**The elastic constant C12 and linear thermal expansion coefficient at 300 K of crystals of three elements**

Using VASP with PBEsol, the elastic constant C12 and linear thermal expansion coefficient at 300 K were calculated for 17 crystals of three elements, and the table below gives the values.

\begin{tabular}{lrr}
\hline
crystal & C12 (GPa) & linear thermal expansion at 300 K (×10⁻⁶/K) \\
\hline
MgAgAs (half-Heusler) & 73.3 & 18.35 \\
MgCdO2 (P4/mmm) & 97.0 & 17.00 \\
LiCoSe2 (R-3m) & 49.9 & 16.50 \\
LiCu2P2 (I4/mmm) & 42.4 & 16.36 \\
TiAlAu2 (Heusler) & 152.6 & 13.58 \\
MgPdSb (half-Heusler) & 72.2 & 12.74 \\
HfGeSe (P4/nmm) & 83.3 & 9.43 \\
NaNbO3 (R3c) & 77.0 & 8.85 \\
GaCuTe2 (I-42d) & 44.8 & 8.19 \\
Zn4Te3Se (P-4m2) & 25.8 & 8.14 \\
ZrNiGe (half-Heusler) & 93.8 & 7.80 \\
CaSb2O6 (P-31m) & 115.2 & 7.14 \\
CoAgO2 (P6\_3/mmc) & 109.6 & 6.73 \\
InCuSe2 (I-42d) & 54.0 & 6.68 \\
Ti3AlC (Pm-3m) & 70.6 & 6.14 \\
Al4PN3 (P-43m) & 121.2 & 4.20 \\
Al4AsP3 (P-4m2) & 35.3 & 3.21 \\
\hline
\end{tabular}

Of all the entries, TiAlAu2 reaches the highest elastic constant C12 and Zn4Te3Se the lowest elastic constant C12, at 152.6 GPa and 25.8 GPa respectively. Here, linear thermal expansion coefficient at 300 K and elastic constant C12 vary without any clear connection between them.